### Table of Fermi velocity and density of states near the Fermi level for crystals of two elements

This table gives the Fermi velocity and density of states near the Fermi level of 18 crystals of two elements, as obtained from RPBE calculations carried out in VASP. Before these calculations, the structures were relaxed with a different method, PBE. No calculation is needed for the mean atomic mass, which follows from the formula.

| crystal | structure | mean Fermi velocity (×10⁵ m/s) | mean atomic mass (u) | DOS within 0.2 eV of the Fermi level (states/eV per atom) |
|---|---|---|---|---|
| GaIn | I-4m2 | 12.790 | 92.3 | 0.514 |
| InTe | rock salt | 9.198 | 121.2 | 0.501 |
| ScSb | rock salt | 6.668 | 83.4 | 0.179 |
| NbIr3 | Cu3Au type | 5.981 | 167.4 | 0.398 |
| ZrC | rock salt | 5.624 | 51.6 | 0.153 |
| AlRu | CsCl type | 5.474 | 64.0 | 0.807 |
| NiCu3 | R-3m | 5.331 | 62.3 | 0.530 |
| Cu3Ru | R-3m | 4.335 | 72.9 | 0.760 |
| MnPt3 | Cu3Au type | 4.169 | 160.0 | 0.801 |
| Cu3Rh | R-3m | 4.134 | 73.4 | 0.710 |
| ZnPt3 | Cu3Au type | 3.826 | 162.7 | 0.975 |
| ReMo | P3m1 | 3.721 | 141.1 | 1.123 |
| NiRu | P4/mmm | 3.547 | 79.9 | 1.433 |
| CoCu2 | I4/mmm | 3.540 | 62.0 | 0.811 |
| CoPd | R-3m | 3.413 | 82.7 | 1.155 |
| CuO | P4_2/mmc | 2.984 | 39.8 | 0.554 |
| CoPd | CsCl type | 2.474 | 82.7 | 1.587 |
| NiPd | WC type | 1.935 | 82.6 | 2.030 |

Looking down the table, one sees that the Fermi velocity mostly runs opposite to the density of states near the Fermi level: crystals with a higher density of states near the Fermi level usually have a lower Fermi velocity. The trend does not hold for ZnPt3 and CuO. Although ZnPt3 has the higher density of states near the Fermi level of the two (0.975 states/eV per atom against 0.554 states/eV per atom), its Fermi velocity is higher than that of CuO (3.826 ×10⁵ m/s against 2.984 ×10⁵ m/s). The 3 crystals that contain palladium have a mean density of states near the Fermi level of 1.591 states/eV per atom, compared with 0.683 states/eV per atom for the remaining crystals.